The table lists the density and mean nearest-neighbour distance of 10 crystals that contain arsenic, calculated with LDA in CP2K 2026.2. The mean atomic mass is not a result of the calculations. It follows directly from the chemical formula.

| crystal | density (g/cm³) | mean nearest-neighbour distance (Å) | mean atomic mass (u) |
|---|---|---|---|
| Al4Sb3As (Cmmm) | 5.6 | 2.86 | 69 |
| In3SbAs2 (P3m1) | 5.8 | 2.65 | 103 |
| CsLaNi4As4 (C2/m) | 7.3 | 2.48 | 81 |
| Ga3In2As5 (R3m) | 5.5 | 2.48 | 81 |
| AlIn3As2P2 (Cm) | 4.9 | 2.47 | 73 |
| CaSiAs2 (I-42d) | 4.0 | 2.47 | 55 |
| Ga3In2As3P2 (Imm2) | 5.2 | 2.43 | 73 |
| InCuAsCl (I2_12_12_1) | 5.1 | 2.39 | 72 |
| AlGaAsP (P3m1) | 4.0 | 2.37 | 51 |
| Al4Ga2As4PN (C222) | 4.3 | 2.22 | 49 |

If we take only the 4 crystals that contain phosphorus, the mean density is 4.6 g/cm³. The crystals outside this group give a mean of 5.5 g/cm³. On the whole, the density and the mean atomic mass rise together: where the density is higher, the mean atomic mass is mostly higher too. Not every pair follows the tendency. Al4Sb3As has the higher density (5.6 g/cm³, compared with 4.9 g/cm³ for AlIn3As2P2), yet its mean atomic mass is lower (69 u, compared with 73 u). The heavier atoms of AlIn3As2P2 do not make it denser than Al4Sb3As, because they take up more room: 24.8 Å³ per atom compared with 20.4 Å³.